For 9 crystals of space group Pm-3m, maximum zone-centre phonon frequency without LO shift and Poisson's ratio were computed using HSE06 in the unnamed code, and the results are collected below.

```json
[
  {"crystal": "NbV3C4", "max. phonon at Γ, no LO shift (cm⁻¹)": 764, "Poisson's ratio": 0.201},
  {"crystal": "HfNb3CN3", "max. phonon at Γ, no LO shift (cm⁻¹)": 575, "Poisson's ratio": 0.274},
  {"crystal": "Y3GaO", "max. phonon at Γ, no LO shift (cm⁻¹)": 431, "Poisson's ratio": 0.260},
  {"crystal": "Y3AlO", "max. phonon at Γ, no LO shift (cm⁻¹)": 416, "Poisson's ratio": 0.248},
  {"crystal": "Y3InO", "max. phonon at Γ, no LO shift (cm⁻¹)": 385, "Poisson's ratio": 0.260},
  {"crystal": "Y3ZnN", "max. phonon at Γ, no LO shift (cm⁻¹)": 365, "Poisson's ratio": 0.192},
  {"crystal": "Y3CdN", "max. phonon at Γ, no LO shift (cm⁻¹)": 343, "Poisson's ratio": 0.191},
  {"crystal": "Y3MgN", "max. phonon at Γ, no LO shift (cm⁻¹)": 315, "Poisson's ratio": 0.238},
  {"crystal": "Ba3GaO", "max. phonon at Γ, no LO shift (cm⁻¹)": 161, "Poisson's ratio": 0.305}
]
```

The Poisson's ratio ranges from 0.191 for Y3CdN to 0.305 for Ba3GaO. For these entries, maximum zone-centre phonon frequency without LO shift and Poisson's ratio appear unrelated. Mean Poisson's ratio: 0.268 for the 4 crystals that contain oxygen, 0.219 for all others.